**Shear modulus, longitudinal speed of sound, transverse speed of sound and minimum optical phonon frequency of crystals of two elements**

This table covers 16 crystals of two elements. For each, the shear modulus, longitudinal speed of sound, transverse speed of sound and minimum optical phonon frequency were computed with PET-OMat-S. UPET 0.3.1 was used.

| crystal | shear modulus (GPa) | longitudinal speed of sound (km/s) | transverse speed of sound (km/s) | min. optical phonon at Γ (cm⁻¹) |
|---|---|---|---|---|
| SnSe2 (I-42d) | 5.78 | 1.90 | 1.14 | 37.4 |
| K4Bi3 (Cmcm) | 7.40 | 2.31 | 1.33 | 18.3 |
| Tl2Te5 (I4/m) | 10.54 | 2.18 | 1.26 | 20.0 |
| Ge5Pb3 (Pmm2) | 11.51 | 2.85 | 1.32 | 25.5 |
| LaY2 (P-6m2) | 16.33 | 3.24 | 1.79 | 31.6 |
| MnCd2 (P4/mmm) | 23.05 | 3.32 | 1.83 | 47.3 |
| Nb6W (Fmmm) | 24.39 | 4.68 | 1.58 | 29.6 |
| Si5Sn3 (Cmm2) | 35.97 | 5.19 | 2.99 | 55.3 |
| NiAg (P-3m1) | 36.55 | 4.24 | 1.95 | 48.9 |
| CoBi (NiAs type) | 44.89 | 3.55 | 1.96 | 99.6 |
| Ni3Au (Pmmm) | 55.99 | 4.54 | 2.13 | 108.6 |
| LaRh5 (P6/mmm) | 59.47 | 4.83 | 2.41 | 35.9 |
| Fe4W (I4/m) | 79.46 | 4.59 | 2.61 | 154.4 |
| AlMo3 (Immm) | 86.72 | 6.16 | 3.21 | 150.4 |
| Cr5Fe (Cmmm) | 105.09 | 6.53 | 3.71 | 166.5 |
| Fe7Ru (P-6m2) | 120.97 | 5.38 | 3.58 | 134.5 |

A tendency is seen between minimum optical phonon frequency and transverse speed of sound. Where the minimum optical phonon frequency is higher, the transverse speed of sound is mostly higher too. Against this tendency, the transverse speed of sound of SnSe2 (1.14 km/s) is lower than that of K4Bi3 (1.33 km/s), although SnSe2 has a higher minimum optical phonon frequency (37.4 cm⁻¹ against 18.3 cm⁻¹). NiAg and LaRh5 also go against the tendency. NiAg has the higher minimum optical phonon frequency (48.9 cm⁻¹ against 35.9 cm⁻¹). Yet its transverse speed of sound is lower than that of LaRh5: 1.95 km/s against 2.41 km/s. Of all entries, the minimum optical phonon frequency of Cr5Fe is highest (166.5 cm⁻¹). That of K4Bi3 is lowest (18.3 cm⁻¹). A mean minimum optical phonon frequency of 151.8 cm⁻¹ is obtained for the 3 crystals that contain iron. The remaining crystals give 54.5 cm⁻¹.